## Results for crystals of space group R-3m: elastic constant C11 and Young's modulus

Below are 13 crystals of space group R-3m, each with its elastic constant C11 and Young's modulus as calculated with EAM in LAMMPS 22 Jul 2025.

```
crystal,C11 (GPa),Young's modulus (GPa)
PdPt4,373,177
Ta2Mo3,369,258
FeCo2Pt4,352,180
CoNiPt2,327,172
FeCo2Ni4,294,180
FeCo2Pd4,290,162
Fe3Ni4Pt,290,156
Ni2PdPt,270,152
Co5Cu3,269,165
Cu3Pt2,231,122
Co3Ag2,230,132
Ag3Au2,187,91
Al2Co2Cu,139,97
```

Of all entries, Ta2Mo3 reaches the highest Young's modulus (258 GPa), while Ag3Au2 shows the lowest (91 GPa). Crystals with a higher elastic constant C11 mostly have a higher Young's modulus as well. Counter to this tendency, the Young's modulus of Fe3Ni4Pt (156 GPa) is lower than that of Co5Cu3 (165 GPa), even though the elastic constant C11 of Fe3Ni4Pt is higher (290 GPa vs 269 GPa). Averaged over the 3 crystals that contain copper, the Young's modulus is 128 GPa, compared with 166 GPa for the rest. For PdPt4 and Ta2Mo3, the Young's modulus differs clearly (177 GPa and 258 GPa), although the elastic constant C11 is nearly the same (373 GPa and 369 GPa). In the series FeCo2Ni4 180 GPa, FeCo2Pd4 162 GPa, FeCo2Pt4 180 GPa, one element moves down its group, and the Young's modulus rises at some steps and falls at others.